**Calculated distance to the site's neighbours, change in volume per atom and substitution energy of point defects in crystals that contain boron**

For 14 point defects in crystals that contain boron, the distance to the site's neighbours, change in volume per atom and substitution energy were calculated in MACE 0.3.16 with MACE-MPA-0. The results are tabulated here.

```
crystal    crystal structure                                                              defect  mean distance to neighbours (Å)  change in volume (%)  substitution energy (eV)
ThIr3B2               P6/mmm                                          Fe-doped, cell of 36 atoms                            2.141                  -0.8                       0.7
Nb3B2                 P4/mbm                                           C-doped, cell of 30 atoms                            1.777                  -0.5                       1.3
YB6                    Pm-3m                                          Er-doped, cell of 28 atoms                            3.017                  -0.4                       0.3
YNbB4                   Pmmm                                          Ta-doped, cell of 24 atoms                            2.520                  -0.3                      -0.1
BAs                 wurtzite  Se-doped, −2% biaxial strain in the (0001) plane, cell of 36 atoms                            2.149                   0.3                       0.5
CaB6                   Pm-3m                                          Sr-doped, cell of 56 atoms                            3.047                   0.5                      -0.3
GaB2P3                 I-4m2                                          Ge-doped, cell of 30 atoms                            2.040                   0.9                       0.9
Al3BN4                Cmc2_1                                          Si-doped, cell of 64 atoms                            1.773                   1.2                      -1.0
Fe2CoNiB4                 Pm                                          Mo-doped, cell of 32 atoms                            2.245                   2.7                       0.6
AlMoB                   Cmcm                                          Pb-doped, cell of 30 atoms                            2.629                   2.8                       3.1
MgTiB2O6                 R-3                                          Sc-doped, cell of 40 atoms                            2.124                   2.8                      -0.1
Ti4BS2N                P-3m1                                          As-doped, cell of 32 atoms                            2.435                   3.7                       3.1
YB2C2                 P4/mbm                                          Cl-doped, cell of 30 atoms                            2.225                   5.5                       4.8
SrHfB2C2               P-3m1                                           O-doped, cell of 24 atoms                            1.935                   7.6                      -0.8
```

The substitution energy and the distance to the site's neighbours show no consistent connection here. Si-doped Al3BN4 sits at the bottom in distance to the site's neighbours with 1.773 Å. Sr-doped CaB6 sits at the top with 3.047 Å. Averaged over the 3 crystals that contain yttrium, the distance to the site's neighbours is 2.587 Å. Averaged over the others, it is 2.209 Å. All defects are taken as neutral, with energies for atoms exchanged with the pure elements.